**Films that contain aluminium: ionisation energy, electron affinity and band gap**

For 8 films that contain aluminium I calculated the ionisation energy, electron affinity and band gap with PW91, using VASP 6.6.1, and collected the results in the table below. The crystal structures were relaxed beforehand with PBE, not with the method used for these values.

```
crystal        crystal structure    film  ionisation energy (eV)  electron affinity (eV)  band gap (eV)
Al2O3(001)                  C2/m  22.0 Å                     6.6                     3.8           2.82
LaAlO3(100)               I4/mcm  10.8 Å                     6.2                     2.4           3.76
LiAlO2(11-20)               R-3m  12.7 Å                     5.9                     2.3           3.58
AlN(10-10)              wurtzite  10.8 Å                     5.7                     3.1           2.59
GaAlAs2(100)              Pmn2_1   8.1 Å                     5.4                     3.9           1.55
Ga3AlAs4(010)                 Cm  10.2 Å                     5.1                     4.2           0.84
Al3SbAs2(010)               Imm2  12.5 Å                     4.9                     4.3           0.63
Sc5AlN6(100)                C2/m   6.7 Å                     3.3                     2.8           0.47
```

As a rough rule, crystals with a higher ionisation energy here also tend to have a larger band gap, though not in every case. Al2O3(001) and LaAlO3(100) go against the trend. The ionisation energy is higher for Al2O3(001) (6.6 eV versus 6.2 eV), but the band gap of Al2O3(001) (2.82 eV) is smaller than that of LaAlO3(100) (3.76 eV).

In this set, LaAlO3(100) has the largest band gap, 3.76 eV, and Sc5AlN6(100) the smallest, 0.47 eV. Splitting the table helps here: 3 crystals contain oxygen, with a mean band gap of 3.39 eV, while the others average 1.22 eV.